**Computed outward shift of the neighbours, maximum shift of a host atom and maximum gap near the Fermi level, point defects in crystals that contain hafnium**

Listed below are 10 point defects in crystals that contain hafnium with their outward shift of the neighbours, maximum shift of a host atom and maximum gap near the Fermi level. All values were calculated with PBEsol, using VASP 6.6.1.

| crystal | crystal structure | defect | mean outward shift of neighbours (Å) | max. shift of a host atom (Å) | max. gap near the Fermi level (eV) |
|---|---|---|---|---|---|
| HfSnO4 | I4_1md | Hf-on-Sn antisite, cell of 24 atoms | 0.00 | 0.02 | 2.53 |
| ZrHf3O8 | I-42m | Zr-on-Hf antisite (site 2 of 2), cell of 24 atoms | 0.02 | 0.02 | 4.29 |
| ZrHfO4 | P-4m2 | Hf-on-Zr antisite, +1% biaxial strain in the (001) plane, cell of 24 atoms | -0.02 | 0.02 | 4.06 |
| Zr3HfO8 | P-42m | Hf-on-Zr antisite (site 2 of 2), cell of 24 atoms | -0.02 | 0.02 | 4.14 |
| ZrHf2TiO8 | P2 | Zr-on-Hf antisite (site 2 of 2), cell of 36 atoms | 0.02 | 0.02 | 3.01 |
| Ba2HfTiO6 | Fm-3m | Ti-on-Hf antisite, cell of 40 atoms | -0.06 | 0.13 | 2.32 |
| HfZnCu2S4 | I-4 | Cu-on-Hf antisite, cell of 32 atoms | -0.14 | 0.15 | 1.07 |
| HfTi2GeO8 | Pmmm | O vacancy (next to 2 Ge and 1 Ti), cell of 35 atoms | 0.11 | 0.21 | 0.60 |
| HfGeO4 | I4_1/a | O vacancy, cell of 23 atoms | -0.35 | 0.35 | 2.90 |
| Zr2HfS6 | P-3m1 | S vacancy (next to 3 Hf, 3 S and 1 Zr), cell of 35 atoms | -0.17 | 0.67 | 0.28 |

The smallest maximum gap near the Fermi level is that of the S vacancy in Zr2HfS6, 0.28 eV. The largest is that of the Zr-on-Hf antisite in ZrHf3O8, 4.29 eV. On the whole, the maximum gap near the Fermi level is smaller where the maximum shift of a host atom is larger.

The O vacancy in HfGeO4 goes against this. Its maximum shift of a host atom is larger than that of the Ti-on-Hf antisite in Ba2HfTiO6 (0.35 Å against 0.13 Å), yet its maximum gap near the Fermi level is larger (2.90 eV against 2.32 eV). Mean maximum gap near the Fermi level: 3.16 eV for the 5 crystals that contain zirconium, 1.88 eV for the rest.